The table lists the Fermi velocity, Young's modulus and bulk modulus of 9 crystals of two elements, calculated with PBEsol in the unnamed code. Mean atomic mass comes from the formula alone, not from the calculations.

```
crystal               mean Fermi velocity (×10⁵ m/s)  Young's modulus (GPa)  mean atomic mass (u)  bulk modulus (GPa)
ZnIn2 (fluorite)                              13.390                   36.6                  98.3               49.70
GdCu (CsCl type)                               4.433                   85.0                 110.4               72.49
NiSn2 (P-3m1)                                  9.049                   71.3                  98.7               77.57
TiAl (NiAs type)                               3.055                  118.0                  37.4              110.93
Ga2Pt (antifluorite)                          10.587                   64.5                 111.5              129.30
AlPd (R-3m)                                    9.675                  155.4                  66.7              157.85
TaAs2 (I4/mmm)                                 9.001                  231.5                 110.3              159.04
TiW2 (CdI2 type)                               3.826                  234.6                 138.5              243.08
CoW (Pmma)                                     4.012                  293.2                 121.4              308.02
```

The tendency is clear but not strict: a higher bulk modulus usually means a higher Young's modulus. An exception: Ga2Pt, with bulk modulus 129.30 GPa, has a Young's modulus of 64.5 GPa, while GdCu, with bulk modulus 72.49 GPa, has 85.0 GPa. So Ga2Pt has the higher bulk modulus, but its Young's modulus is lower. Young's modulus ranges from 36.6 GPa for ZnIn2 to 293.2 GPa for CoW.